On the volume per atom, net spin moment per atom outside the frozen 4f shells and formation energy of crystals of space group C2/m that contain iron

PBE calculations in VASP give the volume per atom, net spin moment per atom outside the frozen 4f shells and formation energy shown below for 11 crystals of space group C2/m that contain iron. The mean atomic mass is not a calculated result but follows from the formula.

| crystal | volume per atom (Å³) | net moment per atom, without frozen 4f (μB) | formation energy (eV/atom) | mean atomic mass (u) |
|---|---|---|---|---|
| Tm2FeSi2 | 18.22 | 0.000 | −0.726 | 90.0 |
| Ho2FeSi2 | 18.61 | 0.000 | −0.713 | 88.4 |
| Ho8FeRh4B12 | 14.14 | 0.000 | −0.414 | 76.7 |
| Dy8Fe2Rh3B12 | 14.17 | 0.103 | −0.355 | 74.0 |
| Tm4Mn2FeC6 | 13.95 | 0.000 | 0.222 | 70.3 |
| Sm4Fe3B5 | 16.74 | 0.400 | −0.085 | 68.6 |
| Sm2Mn2Al2Fe13 | 13.46 | 1.284 | −0.035 | 62.7 |
| Er2Fe17C2 | 12.46 | 1.689 | −0.071 | 62.3 |
| PrCr4Fe6Si2 | 13.12 | 0.000 | −0.074 | 56.9 |
| Sm2Fe4NiB4 | 12.44 | 0.548 | −0.337 | 56.9 |
| TbMn2Al9Fe | 15.12 | 0.048 | −0.340 | 43.7 |

Broadly, a crystal with a higher formation energy has a smaller volume per atom. This does not hold for Tm4Mn2FeC6 and Sm2Fe4NiB4. Although Tm4Mn2FeC6 has the higher formation energy (0.222 eV/atom against −0.337 eV/atom), its volume per atom of 13.95 Å³ is larger than the 12.44 Å³ of Sm2Fe4NiB4. In a further exception, the formation energy of Sm4Fe3B5 is higher than that of Ho8FeRh4B12, −0.085 eV/atom against −0.414 eV/atom, while its volume per atom is larger, 16.74 Å³ against 14.14 Å³. For the 3 entries that contain silicon, the mean volume per atom comes to 16.65 Å³, compared with 14.06 Å³ for the rest. Values of volume per atom run from 12.44 Å³ (Sm2Fe4NiB4) up to 18.61 Å³ (Ho2FeSi2). With almost equal formation energies of −0.337 eV/atom and −0.340 eV/atom, Sm2Fe4NiB4 and TbMn2Al9Fe still differ clearly in volume per atom: 12.44 Å³ against 15.12 Å³.